# Calculated mean nearest-neighbour distance and minimum direct gap for films with (100) faces

With PBEsol in GPAW 26.7.0, we calculate the mean nearest-neighbour distance and minimum direct gap of 13 films with (100) faces and list them below.

```
crystal	crystal structure	film	mean nearest-neighbour distance (Å)	minimum direct gap (eV)
TaPO5(100)	P4/nmm	16.2 Å	1.63	2.86
HfSiO4(100)	P-42_1m	4.5 Å	1.70	5.07
TaAlO4(100)	C2/m	17.4 Å	1.87	3.83
HfO2(100)	–	7 Å, O at the surface	2.02	3.67
MgZn4S5(100)	I-4	4.3 Å	2.22	2.27
Cd3Br4F2(100)	I4/mmm	4.0 Å	2.37	1.69
Ga2AsCl(100)	Pmn2_1	8.0 Å	2.41	1.26
In3As2P(100)	I-4m2	4.3 Å	2.54	1.48
BaCdPF(100)	P4/nmm	8.6 Å	2.55	1.16
Cd2TeSe(100)	Pmn2_1	8.9 Å	2.63	1.39
AlGa2Bi3(100)	I-4m2	4.5 Å	2.71	0.69
Pb2SeS(100)	P4/nmm	8.6 Å	2.78	1.11
BaHfTe3(100)	Pnma	8.0 Å	2.88	0.92
```

Crystals with a larger mean nearest-neighbour distance mostly have a smaller minimum direct gap. Compare TaAlO4(100) and TaPO5(100). The mean nearest-neighbour distance of TaAlO4(100) is larger, 1.87 Å against 1.63 Å, but its minimum direct gap is larger: 3.83 eV against 2.86 eV.

The minimum direct gap ranges from 0.69 eV for AlGa2Bi3(100) to 5.07 eV for HfSiO4(100). If we take the 4 crystals that contain oxygen, their minimum direct gap averages 3.86 eV. The rest average 1.33 eV.